The table lists 9 films that contain silicon. For each, it gives the mean nearest-neighbour distance and minimum direct gap. All values were calculated with PBE in VASP.

| crystal | crystal structure | film | mean nearest-neighbour distance (Å) | minimum direct gap (eV) |
|---|---|---|---|---|
| SiO2(110) | I-4 | 18.8 Å | 1.612 | 3.79 |
| SiGeO4(001) | P2/c | 4.7 Å | 1.650 | 3.71 |
| Si2N2O(110) | Cmc2_1 | 9.4 Å | 1.661 | 3.75 |
| SnSiO4(100) | P2_1 | 13.9 Å | 1.694 | 2.54 |
| LiCuSi4N6(110) | – | 9 Å, Cu at the surface | 1.746 | 2.55 |
| MgSiN2(100) | Pna2_1 | 13.3 Å | 1.799 | 2.29 |
| SiPbC2(11-20) | P3m1 | 5.1 Å | 1.850 | 0.49 |
| BaSiN2(001) | Cmce | 3.8 Å | 1.896 | 1.25 |
| Cd2SiO4(010) | Pbam | 9.7 Å | 1.929 | 0.57 |

Among these crystals, Cd2SiO4(010) has the largest mean nearest-neighbour distance. SiO2(110) has the smallest one. A larger minimum direct gap mostly goes with a smaller mean nearest-neighbour distance. The link is not strict. Si2N2O(110) and SiGeO4(001) break this trend. Si2N2O(110) has the larger minimum direct gap of the two, 3.75 eV against 3.71 eV. Yet its mean nearest-neighbour distance is larger: 1.661 Å against 1.650 Å.